Calculated values of minimum direct gap and electron affinity for films with (010) faces

Here we gather the calculated minimum direct gap and electron affinity of 13 films with (010) faces. Every value was obtained with PBE using SIESTA. The structures used here were not relaxed with the same method but had been relaxed beforehand with PBEsol.

```
crystal          crystal structure              film  minimum direct gap (eV)  electron affinity (eV)
CoAs2(010)                  P2_1/c             5.8 Å                     0.35                   4.557
Zn3CdO4(010)                    Cm             5.0 Å                     1.51                   4.335
Li2TaNbO6(010)                Amm2            13.1 Å                     3.32                   4.157
Cu2SnS3(010)                    Cc            17.1 Å                     0.15                   4.793
LaTaO4(010)                 Cmc2_1            22.0 Å                     3.35                   2.819
HfGeO4(010)                 P2_1/m             7.8 Å                     4.07                   3.063
Ga2S3(010)                      Cc             9.6 Å                     2.07                   3.899
AlGa4SbAs4(010)                 Cm             4.1 Å                     1.60                   3.466
YTlBr4(010)                   Cmmm            15.7 Å                     2.80                   3.512
YNbO4(010)                    C2/c             5.5 Å                     3.99                   2.821
HfO2(010)                   P2_1/c             7.7 Å                     2.23                   1.274
Si2Ge3Sn(010)                 Imm2  18.2 Å, H-capped                     0.61                   3.511
PdPtSe4(010)                P2_1/c             5.9 Å                     1.06                   4.241
```

The two ends of the table in electron affinity are Cu2SnS3(010), with 4.793 eV, and HfO2(010), with 1.274 eV, the former having the largest electron affinity and the latter the smallest electron affinity. On the whole, the electron affinity and the minimum direct gap move in opposite directions: where the electron affinity is larger, the minimum direct gap is mostly smaller, with some exceptions. Compare Li2TaNbO6(010) with AlGa4SbAs4(010): Li2TaNbO6(010) has the larger electron affinity, 4.157 eV against 3.466 eV, while its minimum direct gap of 3.32 eV is larger than the 1.60 eV of AlGa4SbAs4(010). A further exception is HfGeO4(010): its electron affinity of 3.063 eV is larger than the 1.274 eV of HfO2(010), yet its minimum direct gap, 4.07 eV, is larger than that of HfO2(010), 2.23 eV. Among the crystals in the table, 6 contain oxygen. Their mean electron affinity is 3.078 eV, whereas the mean for the others is 3.997 eV.